**Survey of ionisation energy, mean nearest-neighbour distance and minimum direct gap in films with (100) faces**

Calculations with LDA in VASP 6.6.1 gave the ionisation energy, mean nearest-neighbour distance and minimum direct gap of the 9 films with (100) faces shown below.

```
crystal          crystal structure                    film  ionisation energy (eV)  mean nearest-neighbour distance (Å)  minimum direct gap (eV)
ScIn3Te4(100)                    –  8 Å, Te at the surface                   5.252                                 2.91                    0.748
Al2InAs3(100)                I-4m2                   6.1 Å                   5.308                                 2.48                    0.646
HfO2(100)                        –  9 Å, Hf at the surface                   5.384                                 2.03                    3.262
In3AsP2(100)                  Imm2                   4.2 Å                   5.435                                 2.49                    1.613
ScIn3Te2S2(100)                  –   8 Å, S at the surface                   5.877                                 2.74                    0.991
Al3As2P(100)                 I-4m2                   3.9 Å                   5.881                                 2.34                    2.058
Au4S3O3(100)                    C2                  17.1 Å                   6.049                                 2.09                    0.276
HfSnO4(100)                   Cmmm                   6.7 Å                   7.978                                 1.99                    1.873
TiO2(100)                     Pbcn                   9.0 Å                   8.084                                 1.83                    2.398
```

Crystals with a higher ionisation energy tend to have a smaller mean nearest-neighbour distance. The trend does not hold for ScIn3Te2S2(100) against Al2InAs3(100). Although ScIn3Te2S2(100) has a higher ionisation energy, 5.877 eV compared with 5.308 eV, its mean nearest-neighbour distance of 2.74 Å is larger than the 2.48 Å of Al2InAs3(100).